Calculated values of density, volume per atom and band gap for 9 crystals of space group Pm are given below. All runs used r2SCAN+D3(BJ) in the unnamed code.

```
crystal	density (g/cm³)	volume per atom (Å³)	band gap (eV)
Nb2S3O	4.5	18.474	0.00
AgCNO	4.5	13.738	0.00
Nb2SO3	5.0	14.851	0.00
MgZn2CdTe4	5.2	30.907	1.61
Zr3TiAl3Sn	5.7	18.847	0.00
Y2Bi2Te3S3	5.9	30.134	0.88
Mo4Se7S	6.7	20.155	0.94
Bi2Sb2Te5Se	7.0	32.934	0.40
Bi4Te2SeS3	7.2	29.386	1.29
```

- In most cases, a crystal with a larger volume per atom also showed a larger band gap.
- One case ran the other way: Bi2Sb2Te5Se, with the larger volume per atom (32.934 Å³ against 29.386 Å³ for Bi4Te2SeS3), had a band gap of 0.40 eV, smaller than the 1.29 eV of Bi4Te2SeS3.
- For the 4 crystals that contain tellurium, the mean band gap came to 1.04 eV. For the remaining crystals it came to 0.19 eV.